# Calculated maximum atomic spin moment and formation energy of crystals that contain bismuth

For 12 crystals that contain bismuth, the table gives the maximum atomic spin moment and formation energy. These are calculated values, obtained with PBE in Quantum ESPRESSO 7.5. Unlike the other columns, the mean atomic mass needs no calculation of this kind, since the formula alone fixes it.

```
crystal,structure,mean atomic mass (u),max. spin moment of an atom (μB),formation energy (eV/atom)
MnBi,NiAs type,132,3.6,0.189
Ba2Mn2BiSb3,I4mm,120,3.9,-0.497
TiCuBi,P6_3/mmc,107,0.7,0.096
BaSrCrBiSe6,F-43m,96,2.4,-0.764
VAlBi,P3_112,96,0.7,0.224
LuFeBi2O6,R3,74,3.8,-1.773
Cr6GaBi,P-6m2,74,0.3,0.398
LaTiBi2O6,P3m1,70,0.6,-1.934
VBiO3,R3m,62,1.4,-1.656
AlFeBi2O6,R-3,60,3.8,-1.584
ScTi2BiO6,R3,45,0.7,-2.536
Sc2TiBiO6,R3,44,0.2,-2.721
```

The formation energy is highest for Cr6GaBi, at 0.398 eV/atom, and lowest for Sc2TiBiO6, at -2.721 eV/atom. If we compare two crystals, the one with the higher mean atomic mass will in most cases also have the higher formation energy. Ba2Mn2BiSb3 and Cr6GaBi go against the tendency. Although the mean atomic mass of Ba2Mn2BiSb3 is higher (120 u versus 74 u), its formation energy is lower than that of Cr6GaBi (-0.497 eV/atom versus 0.398 eV/atom). Averaged over the 6 crystals that contain oxygen, the formation energy is -2.034 eV/atom, compared with -0.059 eV/atom for the remaining crystals.

It should be remembered that not all of these crystals are known to be makeable. Calculations of this kind cannot settle that, and some exist only on paper.